Computed effective hole mass and volume per atom for a set of crystals that contain vanadium

Here the calculated effective hole mass and volume per atom are shown for 6 crystals that contain vanadium. The values come from PBE+D3(BJ) calculations carried out in VASP 6.6.1.

<table>
<tr><th>crystal</th><th>structure</th><th>hole mass (mₑ)</th><th>volume per atom (Å³)</th></tr>
<tr><td>V2O5</td><td>Pmmn</td><td>3.21</td><td>12.9</td></tr>
<tr><td>YVBr2N2</td><td>R3m</td><td>1.83</td><td>17.9</td></tr>
<tr><td>V2MoSiO10</td><td>P-4</td><td>3.09</td><td>12.5</td></tr>
<tr><td>VI2</td><td>CdI2 type</td><td>1.55</td><td>30.7</td></tr>
<tr><td>VCl2</td><td>C2/m</td><td>2.47</td><td>20.2</td></tr>
<tr><td>VOF3</td><td>P2_1/c</td><td>6.51</td><td>13.9</td></tr>
</table>

In this table, a larger effective hole mass mostly goes along with a smaller volume per atom. One exception is VOF3 compared with V2MoSiO10: its effective hole mass is larger, 6.51 mₑ against 3.09 mₑ, but its volume per atom of 13.9 Å³ is larger than the 12.5 Å³ of V2MoSiO10. Among the crystals, 3 contain oxygen. Their mean effective hole mass is 4.27 mₑ, compared with 1.95 mₑ for the remaining ones. The two ends of the effective hole mass column are VOF3, whose value of 6.51 mₑ is the largest, and VI2, whose value of 1.55 mₑ is the smallest.